**Degree of spin polarisation near the Fermi level and net spin moment per atom of crystals of space group P2_13, calculated values**

Here are the calculated degree of spin polarisation near the Fermi level and net spin moment per atom for 6 crystals of space group P2_13, obtained with PBEsol in Quantum ESPRESSO 7.5. For completeness: the mean atomic mass is derived from the formula alone.

\begin{tabular}{lrrr}
\hline
crystal & degree of spin polarisation (\%) & net moment per atom (μB) & mean atomic mass (u) \\
\hline
CrGe & 30.5 & 0.4 & 62.31 \\
FeGe & 70.9 & 0.5 & 64.24 \\
MnGa & 24.6 & 1.1 & 62.33 \\
MnSn & 29.6 & 1.1 & 86.82 \\
FePb & 56.6 & 1.2 & 131.52 \\
MnPb & 45.0 & 1.6 & 131.07 \\
\hline
\end{tabular}

Of the crystals in the table, MnPb has the largest net spin moment per atom, 1.6 μB, and CrGe the smallest net spin moment per atom, 0.4 μB. In most cases, the crystal with the larger net spin moment per atom also has the higher mean atomic mass. An exception is MnGa: its net spin moment per atom is larger than that of FeGe (1.1 μB against 0.5 μB), yet its mean atomic mass is lower (62.33 u against 64.24 u). Split the table by whether the crystals contain manganese: the 3 that do average 1.3 μB in net spin moment per atom, the others 0.7 μB.